The table below lists the elastic constant C33, elastic constant C12 and maximum zone-centre phonon frequency without LO shift of 11 crystals that contain tin, calculated with PBEsol in the unnamed code. The column for mean atomic mass came from the formula alone, not from the calculations.

```
crystal     structure  C33 (GPa)  C12 (GPa)  max. phonon at Γ, no LO shift (cm⁻¹)  mean atomic mass (u)
Zn2SiSnP4         I-4        123       59.0                                 455.6                 50.18
NaSnP          P4/nmm         38       32.6                                 238.5                 57.56
MgSnSe3           R-3         82       50.2                                 251.5                 75.99
Ge11Sn           P3m1        147       41.0                                 278.5                 76.47
GeSn2Se2S        P3m1         59       26.4                                 211.6                 83.34
PdSnBr6           R-3         49       12.1                                 187.7                 88.07
NiSn2           P-3m1        146       56.8                                 205.0                 98.70
GaAgSn            R3m        117       60.8                                 163.2                 98.77
CuPd2Sn        P4/mmm        220      134.1                                 209.4                 98.77
Hg2SnS3         P-3m1         99       61.5                                 206.7                102.68
HgSnPb2Te4     P4/mmm         90       48.6                                 116.2                155.51
```

At the top of the range for elastic constant C33 was CuPd2Sn with 220 GPa. At the bottom was NaSnP with 38 GPa. In most cases, the crystals with the higher elastic constant C33 also showed the higher elastic constant C12. Comparing Ge11Sn with Hg2SnS3 gave an exception. Ge11Sn had a higher elastic constant C33, 147 GPa against 99 GPa, and still an elastic constant C12 that was lower, 41.0 GPa against 61.5 GPa.